The following table gives calculated values of work function and density of states near the Fermi level for 9 films that contain platinum. All calculations used PBE and were run in SIESTA. The crystal structures were relaxed beforehand with PBEsol.

```
crystal         crystal structure                     film  work function (eV)  DOS within 0.2 eV of the Fermi level (states/eV per atom)
NaInPtPb(110)               F-43m                    9.7 Å               2.675                                                       0.32
TiPt(001)                    Pmma                    9.6 Å               3.450                                                       1.09
PdPtSn8(100)                 C222                    6.4 Å               3.970                                                       0.32
Ga3Pt2(0001)                P-3m1                   20.9 Å               4.256                                                       0.22
Al4CuPt(11-20)               R-3m                    8.2 Å               4.272                                                       0.41
NiPtGe2(010)               P2_1/m                    7.2 Å               4.536                                                       0.50
PdPtTe2(11-20)              P-3m1                    8.4 Å               4.649                                                       0.47
VNiPt(110)                   Pmmm                    8.5 Å               4.838                                                       1.12
Pd2Pt(111)                      –  13 Å, Pt at the surface               5.798                                                       2.16
```

Crystals with a higher density of states near the Fermi level tend to have a larger work function as well. Compare TiPt(001) and Al4CuPt(11-20): the density of states near the Fermi level is 1.09 states/eV per atom for TiPt(001) and 0.41 states/eV per atom for Al4CuPt(11-20), so TiPt(001) has the higher density of states near the Fermi level. Its work function, however, is smaller: 3.450 eV against 4.272 eV. The work function ranges from 2.675 eV for NaInPtPb(110) to 5.798 eV for Pd2Pt(111).